We calculated the static permittivity, band gap, lattice parameter c and birefringence of 6 crystals with the rutile structure with PBEsol in VASP 6.6.1, and the table collects the results. Measured band gaps are usually larger than those obtained with PBEsol.

| crystal | static relative permittivity | band gap (eV) | c (Å) | birefringence, extraordinary less ordinary index |
|---|---|---|---|---|
| CaCl2 | 7.1 | 5.26 | 4.1387 | 0.0301 |
| SrCl2 | 7.3 | 5.24 | 4.4457 | 0.0343 |
| ThO2 | 16.9 | 4.11 | 3.7276 | 0.1232 |
| HfO2 | 26.1 | 3.89 | 3.1982 | 0.1344 |
| ZrO2 | 35.5 | 3.57 | 3.2431 | 0.1396 |
| TiO2 | 443.5 | 1.83 | 2.9426 | 0.2541 |

Every crystal takes the opposite place in the order by static permittivity to its place in the order by band gap.